### The change in volume per atom and distance to the site's neighbours of indium-doped crystals

For this report I calculated the change in volume per atom and distance to the site's neighbours of 11 indium-doped crystals, using GFN1-xTB in tblite 0.8.0, and the results are gathered in the table below.

```json
[
  {"crystal": "PtSe2", "crystal structure": "CdI2 type", "defect": "In-doped, +2.4% biaxial strain in the (0001) plane, cell of 27 atoms", "change in volume (%)": 3.50, "mean distance to neighbours (Å)": 2.880},
  {"crystal": "Pd", "crystal structure": "fcc", "defect": "In-doped, cell of 27 atoms", "change in volume (%)": 0.14, "mean distance to neighbours (Å)": 2.838},
  {"crystal": "GeSn", "crystal structure": "R-3m", "defect": "In-doped, cell of 28 atoms", "change in volume (%)": -0.89, "mean distance to neighbours (Å)": 2.717},
  {"crystal": "SiGe3", "crystal structure": "P-4m2", "defect": "In-doped, cell of 32 atoms", "change in volume (%)": 0.44, "mean distance to neighbours (Å)": 2.692},
  {"crystal": "Ge3Sn", "crystal structure": "P-3m1", "defect": "In-doped, cell of 32 atoms", "change in volume (%)": -1.12, "mean distance to neighbours (Å)": 2.686},
  {"crystal": "Ga8SbAs7", "crystal structure": "R3m", "defect": "In-doped, cell of 48 atoms", "change in volume (%)": -0.03, "mean distance to neighbours (Å)": 2.672},
  {"crystal": "Ga3AlAs4", "crystal structure": "Pmm2", "defect": "In-doped, cell of 32 atoms", "change in volume (%)": 0.12, "mean distance to neighbours (Å)": 2.668},
  {"crystal": "SiGe5Sn2", "crystal structure": "P3m1", "defect": "In-doped, cell of 32 atoms", "change in volume (%)": -1.24, "mean distance to neighbours (Å)": 2.649},
  {"crystal": "Si3Ge", "crystal structure": "Pmm2", "defect": "In-doped, +1% biaxial strain in the (100) plane, cell of 32 atoms", "change in volume (%)": 0.60, "mean distance to neighbours (Å)": 2.647},
  {"crystal": "Al4AsP3", "crystal structure": "R3m", "defect": "In-doped, cell of 32 atoms", "change in volume (%)": 1.37, "mean distance to neighbours (Å)": 2.615},
  {"crystal": "BN", "crystal structure": "zinc blende", "defect": "In-doped, cell of 54 atoms", "change in volume (%)": 5.45, "mean distance to neighbours (Å)": 1.907}
]
```

The distance to the site's neighbours ranges from 1.907 Å for In-doped BN up to 2.880 Å for In-doped PtSe2. For these crystals, the distance to the site's neighbours and the change in volume per atom seem to vary independently of each other.